The table holds 8 crystals that contain yttrium with their electronic permittivity and minimum direct gap, all calculated with PBEsol using Quantum ESPRESSO 7.5.

\begin{tabular}{lrrr}
\hline
crystal & structure & electronic relative permittivity & minimum direct gap (eV) \\
\hline
CsKNaYCl6 & F-43m & 2.759 & 5.0 \\
YTlBr4 & Cmmm & 3.850 & 2.8 \\
Y2O3 & R-3c & 4.215 & 4.6 \\
LaYO3 & R-3c & 4.642 & 4.2 \\
Ba2YNbO6 & Fm-3m & 4.880 & 3.0 \\
YAl2InN4 & P-42m & 6.305 & 1.9 \\
YScN2 & P-4m2 & 6.850 & 1.9 \\
YGa2N3 & P3m1 & 7.232 & 1.4 \\
\hline
\end{tabular}

Where the electronic permittivity is higher, the minimum direct gap is usually smaller. The rule is not strict. LaYO3 and YTlBr4 do not fit the trend: electronic permittivity 4.642 against 3.850, yet minimum direct gap 4.2 eV against 2.8 eV, so the minimum direct gap of LaYO3 is larger. Taking only the 3 crystals that contain nitrogen, I get a mean minimum direct gap of 1.7 eV. The others give 3.9 eV.